## Maximum gap near the Fermi level and defect formation energy in sodium vacancies, calculated values

PBE calculations in GPAW 26.7.0 supply the maximum gap near the Fermi level and defect formation energy for the 9 sodium vacancies of this table.

```
crystal    crystal structure                                                               defect  max. gap near the Fermi level (eV)  defect formation energy (eV)
NaS                    P-62m                           Na vacancy (site 2 of 2), cell of 35 atoms                                 1.0                          0.62
NaBiTeSe                 R3m                                         Na vacancy, cell of 27 atoms                                 1.2                          2.50
NaS2                   I-42d                           Na vacancy (4-fold site), cell of 23 atoms                                 1.8                          2.72
Na5ReO6                 C2/m                           Na vacancy (site 3 of 3), cell of 35 atoms                                 2.2                          3.56
NaScO2                  R-3m                                         Na vacancy, cell of 27 atoms                                 4.2                          3.79
NaBiBr2F2               P4mm  Na vacancy, +2% biaxial strain in the (001) plane, cell of 23 atoms                                 1.7                          4.29
Na6BrCl5                Cmmm                           Na vacancy (site 3 of 4), cell of 23 atoms                                 4.8                          4.60
KNaCl2                  R-3m                                         Na vacancy, cell of 27 atoms                                 5.1                          4.87
Na3ZrF8                 Cmcm                           Na vacancy (site 2 of 2), cell of 23 atoms                                 3.3                          5.67
```

At 5.67 eV, the defect formation energy of the Na vacancy in Na3ZrF8 is the highest in the table. That of the Na vacancy in NaS, at 0.62 eV, is the lowest. As a rule, the maximum gap near the Fermi level is larger where the defect formation energy is higher, with some exceptions. One exception is the Na vacancy in NaBiBr2F2. It has a higher defect formation energy than the Na vacancy in Na5ReO6, 4.29 eV against 3.56 eV, but a smaller maximum gap near the Fermi level, 1.7 eV against 2.2 eV.